Results for crystals that contain phosphorus: volume per atom and formation energy

The table lists the volume per atom and formation energy of 15 crystals that contain phosphorus, as calculated at the SevenNet-0 level with SevenNet.

```
crystal	structure	volume per atom (Å³)	formation energy (eV/atom)
Fe4BiP	P4mm	13.864	0.015
Au2P3	C2/m	19.560	-0.145
In5AsP4	I-4m2	26.959	-0.217
In4As3P	Amm2	28.680	-0.223
AlGaIn3P5	Imm2	24.020	-0.330
AlGaIn2P4	P3m1	23.471	-0.348
Ga3As2P	Imm2	22.689	-0.376
CaIn2BiP	P6_3mc	30.363	-0.393
Al3GaAs3P	Cm	22.839	-0.498
La2Ga2SbAsP2	Pmm2	30.625	-0.503
Sr4P2O	I4/mmm	26.757	-1.553
LuYPCl	R3m	22.330	-1.623
AlPO4	P3_221	13.776	-2.696
AlPO4	P2_1	16.277	-2.701
AlPO4	C222_1	15.823	-2.703
```

No systematic dependence of the formation energy on the volume per atom can be discerned from these data. Among the crystals listed, the volume per atom is largest for La2Ga2SbAsP2, at 30.625 Å³, and smallest for AlPO4 (P3_221), at 13.776 Å³. For the 5 entries that contain indium, the volume per atom averages 26.699 Å³. The remaining entries average 20.454 Å³. Although Fe4BiP and AlPO4 (P3_221) have almost equal volumes per atom (13.864 Å³ and 13.776 Å³), a clear difference in the formation energy is found, with 0.015 eV/atom against -2.696 eV/atom.